# Effective electron mass, formation energy, density and effective hole mass for crystals that contain zinc

We calculated the effective electron mass, formation energy, density and effective hole mass of 10 crystals that contain zinc with LDA, using VASP 6.6.1. The values are collected below.

| crystal | structure | electron mass (mₑ) | formation energy (eV/atom) | density (g/cm³) | hole mass (mₑ) |
|---|---|---|---|---|---|
| Zn2SiO4 | I-42m | 0.359 | -2.33 | 4.431 | 1.7 |
| MgZnO2 | P4/mmm | 0.254 | -2.38 | 5.469 | 0.7 |
| Mg3ZnS4 | P3m1 | 0.224 | -1.35 | 2.622 | 0.6 |
| Mg2ZnCd3O6 | Cm | 0.157 | -1.88 | 5.621 | 0.5 |
| MgZn3HgS5 | R3m | 0.150 | -0.86 | 4.725 | 0.5 |
| MgZnCd4SeS5 | Pm | 0.134 | -0.80 | 4.634 | 0.3 |
| Zn5Hg3S8 | Pm | 0.105 | -0.62 | 5.919 | 0.3 |
| MgZnCd4Se5S | Pm | 0.087 | -0.69 | 5.259 | 0.2 |
| MgZnCd4Se6 | Pm | 0.077 | -0.67 | 5.396 | 0.2 |
| ZnCd3TeSe2S | Cm | 0.062 | -0.53 | 5.682 | 0.2 |

The effective electron mass and the effective hole mass tend to rise together: where the effective electron mass is larger, the effective hole mass is usually larger. The 3 crystals that contain oxygen have a mean effective hole mass of 1.0 mₑ, the others one of 0.3 mₑ.